## Minimum direct gaps for a set of crystals that contain lead

Calculations with r2SCAN in GPAW supply the minimum direct gaps of 7 crystals that contain lead, and these values make up the table below. Before these calculations, the structures were relaxed with a different method, r2SCAN+rVV10. The column of mean atomic masses is derived from the formulas and not from the calculations.

| crystal | structure | mean atomic mass (u) | minimum direct gap (eV) |
|---|---|---|---|
| SnPbF4 | P4/nmm | 67.0 | 3.776 |
| SnPbF4 | C222_1 | 67.0 | 3.460 |
| ZnPb2H6 | P2_1/c | 54.0 | 1.769 |
| Pb2TeSe | Pmn2_1 | 155.2 | 0.723 |
| PbS | P6_3mc | 119.6 | 0.612 |
| Pb2SeS | P4/nmm | 131.4 | 0.536 |
| PbSe | P6_3mc | 143.1 | 0.223 |

A larger minimum direct gap is generally accompanied by a lower mean atomic mass in this table. One exception is Pb2TeSe. Its minimum direct gap of 0.723 eV exceeds the 0.536 eV of Pb2SeS, while its mean atomic mass, at 155.2 u, is higher than that of Pb2SeS, at 131.4 u. The 3 crystals that contain selenium have a mean minimum direct gap of 0.494 eV, the others one of 2.404 eV.